Data set of crystals of three elements with elastic constant C11 and maximum zone-centre phonon frequency without LO shift

With SevenNet-0 in SevenNet 0.13.0, the elastic constant C11 and maximum zone-centre phonon frequency without LO shift were calculated for 8 crystals of three elements. The table collects the results.

| crystal | structure | C11 (GPa) | max. phonon at Γ, no LO shift (cm⁻¹) |
|---|---|---|---|
| Mn3CdTe4 | P-3m1 | 62.74 | 135.0 |
| Hg6SeS5 | P3m1 | 63.09 | 258.4 |
| InCuSe2 | P6_3/mmc | 39.08 | 324.4 |
| CoPtSi | half-Heusler | 252.72 | 360.7 |
| VIrO3 | R3c | 267.25 | 542.8 |
| Nb6CN2 | P312 | 354.93 | 551.1 |
| Ta2NbC3 | I4/mmm | 472.45 | 596.7 |
| V2Ni2N | P4/mmm | 464.42 | 704.6 |

- Sorting by elastic constant C11 brings out a trend: the maximum zone-centre phonon frequency without LO shift is mostly higher where the elastic constant C11 is higher, even if not in every case.
- Not every pair follows this. Mn3CdTe4 has a higher elastic constant C11 than InCuSe2, 62.74 GPa against 39.08 GPa, yet its maximum zone-centre phonon frequency without LO shift is lower: 135.0 cm⁻¹ against 324.4 cm⁻¹.
- Of all entries, Ta2NbC3 has the highest elastic constant C11 (472.45 GPa) and InCuSe2 the lowest (39.08 GPa).